Crystals of space group P6/mmm, with calculated densities

Calculations with PBE in VASP gave the densities of 18 crystals of space group P6/mmm, which are collected in the table. The column for mean atomic mass is obtained from the formula of each crystal and not from the calculations.

| crystal | density (g/cm³) | mean atomic mass (u) |
|---|---|---|
| BiN | 7.6 | 111.49 |
| Mo5Te | 9.2 | 101.23 |
| Cs2Mg | 2.4 | 96.71 |
| HoNb2As3 | 7.8 | 95.92 |
| Hf2Si3 | 6.3 | 88.25 |
| Zr2Br | 6.2 | 87.45 |
| Cu3Sb2 | 6.6 | 86.83 |
| PdGe5 | 6.4 | 78.26 |
| PtB2 | 12.2 | 72.23 |
| Ga3As | 4.6 | 71.02 |
| RbBaSi2 | 2.4 | 69.74 |
| Ge7Cl | 3.1 | 67.98 |
| NdGaO2 | 5.7 | 61.49 |
| Ag2Cl3F | 4.0 | 56.85 |
| CdS3 | 3.5 | 52.15 |
| SrAl5 | 2.9 | 37.09 |
| BeS4 | 2.1 | 27.45 |
| Li2AlO | 2.0 | 14.22 |

The density ranges from 2.0 g/cm³ for Li2AlO to 12.2 g/cm³ for PtB2. The data show that a higher density is usually found alongside a higher mean atomic mass. One departure from this concerns Cs2Mg and NdGaO2. Although the mean atomic mass of Cs2Mg is higher, at 96.71 u against 61.49 u, its density is lower, at 2.4 g/cm³ against 5.7 g/cm³. Although the atoms of Cs2Mg are heavier on average than those of NdGaO2, Cs2Mg has the lower density. This follows from its volume per atom, 67.07 Å³, compared with 18.00 Å³ for NdGaO2. Density is mean atomic mass over volume per atom, and here the difference in volume is the larger effect. Another exception is found for Hf2Si3 and PtB2. Although Hf2Si3 has the higher mean atomic mass (88.25 u, against 72.23 u for PtB2), its density of 6.3 g/cm³ is lower than that of PtB2, which is 12.2 g/cm³. The volume per atom accounts for the density of Hf2Si3 falling below that of PtB2 despite its heavier atoms: 23.21 Å³ for Hf2Si3, against 9.82 Å³. As density equals mean atomic mass divided by volume per atom, the extra room more than offsets the additional mass. The mean atomic mass of Cs2Mg is 96.71 u and that of HoNb2As3 is 95.92 u, almost equal. Their density, however, differs clearly: 2.4 g/cm³ against 7.8 g/cm³.